### Table of band gap and effective electron mass for crystals of three elements

Calculated values only: band gap and effective electron mass of 9 crystals of three elements, obtained with VASP at the PBE level.

```
crystal	band gap (eV)	electron mass (mₑ)
SnSiO4 (Pnc2)	2.08	0.3
Ca3ZnF8 (Cmmm)	5.12	0.7
Li2ZrO3 (C2/c)	3.92	0.8
Zn7HgS8 (Pm)	1.38	0.2
Al3InP4 (Cm)	1.68	0.4
Ga3AlN4 (R-3m)	1.11	0.3
NaAgBr2 (P3m1)	1.70	0.3
NaBiS2 (Cmmm)	1.07	0.2
BaSrF4 (R-3m)	6.48	0.5
```

A larger effective electron mass tends to come with a larger band gap in this set. Compare Li2ZrO3 with BaSrF4. The effective electron mass of Li2ZrO3 is 0.8 mₑ, that of BaSrF4 0.5 mₑ, and yet the band gap of Li2ZrO3 (3.92 eV) is smaller than that of BaSrF4 (6.48 eV).